**Crystals that contain lead, calculated effective electron mass, volume per atom and band gap**

The following values of effective electron mass, volume per atom and band gap were calculated for 9 crystals that contain lead with PBEsol, using the unnamed plane-wave code.

```
crystal             electron mass (mₑ)  volume per atom (Å³)  band gap (eV)
Pb3O4 (P4_2/mbc)                 0.362                  18.6           1.17
HfTiPb2N4 (Cm)                   0.447                  16.6           1.96
Sr2ZrPbO6 (Fm-3m)                0.379                  14.5           2.72
Zr3SnPb2O9 (P-3m1)               0.292                  14.3           2.16
Hf3SnPb2O9 (P-3m1)               0.270                  14.0           2.11
Ge4PbC5 (R3m)                    0.348                  13.0           0.67
ZrTi2Pb3O9 (Cmmm)                0.688                  12.8           2.04
HfTi2Pb3O9 (Cmmm)                0.709                  12.7           2.07
MgPbO3 (R3c)                     0.272                  12.1           1.00
```

At 2.72 eV, the band gap of Sr2ZrPbO6 is the largest in the set. That of Ge4PbC5, 0.67 eV, is the smallest. The volume per atom varies without clear dependence on the band gap in this table.